## Bulk modulus and transverse speed of sound for a set of crystals of space group P4/nmm

We consider 12 crystals of space group P4/nmm. Their bulk modulus and transverse speed of sound, given in the table, are results of PET-OMAD-S calculations carried out in UPET 0.3.1.

```
crystal     bulk modulus (GPa)  transverse speed of sound (km/s)
BaIn2                       27                              1.43
BaIF                        29                              1.52
BaBrF                       40                              1.80
Cu2As                      116                              1.86
BaClF                       45                              2.02
MgSc2AlAg4                  86                              2.12
NaZnP                       46                              2.74
MgAlSi                      60                              2.79
KLiS                        29                              2.96
NaBe2Ge2                    68                              3.09
TaVN                       269                              3.58
HfNbC2                     252                              3.91
```

Of the crystals in the table, TaVN has the highest bulk modulus, at 269 GPa, and BaIn2 the lowest, at 27 GPa. A general tendency may be observed here: the higher the bulk modulus, the higher, as a rule, the transverse speed of sound. One exception is Cu2As. Its bulk modulus of 116 GPa exceeds the 29 GPa of KLiS, while its transverse speed of sound, at 1.86 km/s, is lower than that of KLiS, at 2.96 km/s. The bulk modulus decreases steadily along BaClF 45 GPa, BaBrF 40 GPa, BaIF 29 GPa, where one element is replaced by the next one down its group.